# Change in volume per atom and distance to the site's neighbours calculated for point defects in crystals that contain zinc

A table of 10 point defects in crystals that contain zinc is given below, with the change in volume per atom and distance to the site's neighbours of each. These quantities were computed with PBEsol, and VASP 6.6.1 was used for the calculations.

```
crystal,crystal structure,defect,change in volume (%),mean distance to neighbours (Å)
MgZnSi2O6,R3,"Ga-doped, cell of 40 atoms",1.69,1.9877
Ti3Zn3N,Fd-3m,"C-doped, cell of 28 atoms",0.61,2.1229
Zn4GeSnO8,F-43m,"Sb-doped, cell of 28 atoms",6.28,2.2313
Mg3Zn4Se4S3,Imm2,25% P,-2.00,2.3571
ZnSe,wurtzite,"5.56% Cu, +2% biaxial strain in the (0001) plane",-0.34,2.4102
ZnHgSe2,R3m,"Al-doped, −1% biaxial strain in the (0001) plane, cell of 28 atoms",-0.41,2.4108
Mg3ZnTe2S2,Cmm2,"Se-doped, cell of 32 atoms",0.94,2.5741
ZnS,R3m,20% Sb,6.64,2.6090
Zn4Ni3Cu,I4/mmm,"16.7% Ag, +1.6% biaxial strain in the (001) plane",3.24,2.6336
Li4ZnAg2Ge,R3m,"Al-doped, cell of 32 atoms",0.33,2.6965
```

No clear relation between distance to the site's neighbours and change in volume per atom can be seen in this table.